Table of density of states near the Fermi level, mean nearest-neighbour distance and band gap for crystals that contain magnesium

This table gives the density of states near the Fermi level, mean nearest-neighbour distance and band gap of 8 crystals that contain magnesium. All values were calculated with r2SCAN+D4 using VASP.

```
crystal            DOS within 0.2 eV of the Fermi level (states/eV per atom)  mean nearest-neighbour distance (Å)  band gap (eV)
SrMg (CsCl type)                                                        0.87                               3.6236           0.00
LiMg2Ag (Heusler)                                                       0.32                               2.8606           0.00
MgAg2 (Cmcm)                                                            0.30                               2.8202           0.00
MgAg (R-3m)                                                             0.30                               2.8889           0.00
MgAgSb (P4/nmm)                                                         0.29                               2.9038           0.00
MgAg (CsCl type)                                                        0.27                               2.8470           0.00
MgAu (CsCl type)                                                        0.27                               2.8184           0.00
Mg2Cd2TeS3 (Pmmm)                                                       0.06                               2.6925           0.00
```

- In this set, the mean nearest-neighbour distance is largest for SrMg and smallest for Mg2Cd2TeS3.
- The mean nearest-neighbour distance and the density of states near the Fermi level mostly rise together in this table: a larger mean nearest-neighbour distance usually goes with a higher density of states near the Fermi level.
- The tendency does not hold for MgAgSb and LiMg2Ag. The mean nearest-neighbour distance of MgAgSb is larger (2.9038 Å, against 2.8606 Å for LiMg2Ag). Its density of states near the Fermi level is lower (0.29 states/eV per atom, against 0.32 states/eV per atom).